**Calculated densities of states near the Fermi level of crystals of space group P4/mmm**

Calculations with PBEsol in SIESTA 5.4.2 give the densities of states near the Fermi level of the 10 crystals of space group P4/mmm listed in the table below. Before these calculations were made, the structures were relaxed with PBE, a different method. One column stands apart: the mean atomic mass is fixed by the formula and is not a result of the calculations.

| crystal | DOS within 0.2 eV of the Fermi level (states/eV per atom) | mean atomic mass (u) |
|---|---|---|
| LaYTi2O6 | 0.4 | 42.0 |
| Li2Mg3As2Te | 0.3 | 45.5 |
| K2TaNbS6 | 0.4 | 54.4 |
| TiNbAl2Cu4 | 0.5 | 56.1 |
| ZrRuPb2O6 | 0.3 | 70.3 |
| TiNbAl2Ru4 | 0.6 | 74.9 |
| Fe5Co3Pt2 | 0.7 | 84.6 |
| TaAl2Ru3 | 0.4 | 89.7 |
| Zr2CuOs | 0.8 | 109.1 |
| TaNb2Ru3 | 1.0 | 111.7 |

On the whole, the mean atomic mass is higher where the density of states near the Fermi level is higher. This is a tendency, not a strict law. Exceptions exist, and LaYTi2O6 and ZrRuPb2O6 provide one. Although LaYTi2O6 has the higher density of states near the Fermi level of the two, 0.4 states/eV per atom against 0.3 states/eV per atom, its mean atomic mass of 42.0 u is lower than that of ZrRuPb2O6, 70.3 u. The same kind of exception appears when TiNbAl2Cu4 is set beside TaAl2Ru3. Here TiNbAl2Cu4 has the higher density of states near the Fermi level (0.5 states/eV per atom, compared with 0.4 states/eV per atom), and yet its mean atomic mass is lower (56.1 u, compared with 89.7 u).

It should be kept in mind that such calculations say nothing about whether each of these crystals can actually be made. Some of them exist only on paper.